Volume per atom and density for a set of crystals of two elements

I calculated volume per atom and density for 8 crystals of two elements with vdW-DF2, using VASP. The results are collected in the table below. The mean atomic mass is given by the formula and was not part of the calculations.

```
crystal              volume per atom (Å³)  density (g/cm³)  mean atomic mass (u)
GaP (wurtzite)                      22.28              3.8                    50
CdO (rock salt)                     14.54              7.3                    64
BAs (zinc blende)                   14.75              4.8                    43
TiO2 (P4_2/mnm)                     11.09              4.0                    27
GaF (zinc blende)                   23.81              3.1                    44
HfS2 (CdI2 type)                    24.47              5.5                    81
BN (R3m)                             9.44              2.2                    12
CaNi2 (cubic Laves)                 16.53              5.3                    52
```

Sorting by density shows a tendency: the crystals with a higher density mostly have a higher mean atomic mass. This does not hold for BAs and GaP. Although BAs has the higher density (4.8 g/cm³ against 3.8 g/cm³), its mean atomic mass of 43 u is lower than that of GaP, 50 u. GaP has the heavier atoms but is less dense than BAs. The reason is the volume: each atom of GaP takes up 22.28 Å³, against 14.75 Å³ in BAs, and density is mean atomic mass divided by volume per atom. The largest value of density in this set, 7.3 g/cm³, is that of CdO. The smallest, 2.2 g/cm³, is that of BN.